# Maximum atomic spin moment, work function and density of states near the Fermi level of films that contain cobalt

This entry collects the maximum atomic spin moment, work function and density of states near the Fermi level of 7 films that contain cobalt. All values come from optB88-vdW calculations run in SIESTA. The crystal structures used here had been relaxed beforehand with PBEsol.

| crystal | crystal structure | film | max. spin moment of an atom (μB) | work function (eV) | DOS within 0.2 eV of the Fermi level (states/eV per atom) |
|---|---|---|---|---|---|
| CoNiRu(0001) | – | 12 Å, Ru at the surface | 1.23 | 5.241 | 1.4 |
| Co4NiPt2(100) | C2/m | 8.5 Å | 1.91 | 4.915 | 1.3 |
| Co2B(101) | I4/mcm | 6.4 Å | 1.23 | 4.732 | 1.2 |
| CrCo2Si(110) | Heusler | 5.9 Å | 2.56 | 4.662 | 1.2 |
| CoPd(100) | Pmmn | 6.6 Å | 2.02 | 4.423 | 1.1 |
| Fe2CoPd(001) | Cmcm | 4.0 Å | 3.01 | 4.636 | 1.0 |
| CoRuSi2(100) | P2_1 | 4.6 Å | 0.00 | 4.670 | 0.9 |

Sorting the table by work function shows the density of states near the Fermi level changing in the same direction in most cases, if not in all. Not every pair follows it, however. For CoRuSi2(100) the work function is 4.670 eV and for CoPd(100) it is 4.423 eV, so CoRuSi2(100) has the larger work function, but its density of states near the Fermi level of 0.9 states/eV per atom is lower than the 1.1 states/eV per atom found for CoPd(100). The highest density of states near the Fermi level in the set belongs to CoNiRu(0001) (1.4 states/eV per atom), and the lowest belongs to CoRuSi2(100) (0.9 states/eV per atom). With a work function of 4.662 eV for CrCo2Si(110) and 4.670 eV for CoRuSi2(100), the two are close in this respect, whereas the density of states near the Fermi level is 1.2 states/eV per atom for CrCo2Si(110) and 0.9 states/eV per atom for CoRuSi2(100).